Elemental crystals: volume per atom and density

PET-OMat-S calculations in UPET give the volume per atom and density of the 9 elemental crystals listed here.

```
crystal	structure	volume per atom (Å³)	density (g/cm³)
Ga	fcc	18.87	6.14
S	Pm-3m	17.23	3.09
As	R-3m	22.57	5.51
Ru	R-3m	13.80	12.16
Cd	hcp	22.67	8.23
Cu	P6_3/mmc	11.79	8.95
Gd	bcc	32.99	7.92
Cr	bcc	11.57	7.46
Pb	bcc	31.59	10.89
```

At 12.16 g/cm³, the density of Ru is the highest in the table. At 3.09 g/cm³, that of S is the lowest. Across this table, density and volume per atom are not clearly related. Density is the mean atomic mass divided by the volume per atom. With mass in u and volume in Å³, multiplying by 1.6605 gives g/cm³.